This table holds minimum direct gap and minimum optical phonon frequency for 9 crystals of two elements. The calculations used PBE as implemented in SIESTA.

| crystal | minimum direct gap (eV) | min. optical phonon at Γ (cm⁻¹) |
|---|---|---|
| HgF2 (fluorite) | 1.279 | 217.81 |
| Sc2O3 (P-3m1) | 3.825 | 179.67 |
| OsP2 (Pnnm) | 1.074 | 150.74 |
| SnO2 (I4_1/amd) | 1.053 | 123.31 |
| ZrO2 (P4_2/mnm) | 3.441 | 115.57 |
| La2O3 (P-3m1) | 3.992 | 97.02 |
| WO3 (Cmcm) | 1.350 | 78.55 |
| HfS2 (I4_1/amd) | 1.076 | 22.70 |
| TiO2 (rutile) | 1.785 | -87.97 |

In this set, the minimum optical phonon frequency does not follow the minimum direct gap in any clear way. In minimum direct gap, SnO2 sits at the bottom with 1.053 eV. La2O3 sits at the top with 3.992 eV.

In the table, a negative frequency stands for an imaginary one. An imaginary frequency means that the structure is not stable in this form.